### Calculated effective electron mass, band gap and mean nearest-neighbour distance for crystals that contain zinc

We calculated the effective electron mass, band gap and mean nearest-neighbour distance of 11 crystals that contain zinc with PBE in VASP 6.6.1. The table gives the values.

```
crystal        structure  electron mass (mₑ)  band gap (eV)  mean nearest-neighbour distance (Å)
Zn4CdTe5           I-4m2               0.071           0.91                                2.700
MgZn3Ge2Sn2N8         P1               0.121           0.97                                1.971
Mg4Zn4Te7Se           Pm               0.145           1.10                                2.681
Zn3CdS4             P3m1               0.156           1.50                                2.378
MgZnH4Se2O10         P-1               0.522           3.06                                1.490
MgZnCdS2O         Cmc2_1               0.188           1.14                                2.246
MgZnSiGeN4            P1               0.269           2.79                                1.864
Zn3HgSe2S2          Pmm2               0.081           0.58                                2.429
MnZn5Te4Se2           Cm               0.083           0.88                                2.562
MgHf2ZnO6         Pmc2_1               0.428           3.54                                2.045
Zn4Cd4TeSeS6        Fmm2               0.113           0.81                                2.458
```

The mean nearest-neighbour distance and the effective electron mass mostly ran in opposite directions: crystals with a larger mean nearest-neighbour distance generally showed a smaller effective electron mass. Mg4Zn4Te7Se did not follow this tendency. Its mean nearest-neighbour distance was larger than that of Zn3HgSe2S2 (2.681 Å against 2.429 Å), yet its effective electron mass was larger, at 0.145 mₑ against 0.081 mₑ. The mean nearest-neighbour distance ranged from 1.490 Å for MgZnH4Se2O10 to 2.700 Å for Zn4CdTe5, so these two crystals had the smallest and the largest mean nearest-neighbour distance in the set. As is usual for PBE, the calculated band gaps were likely smaller than measured ones.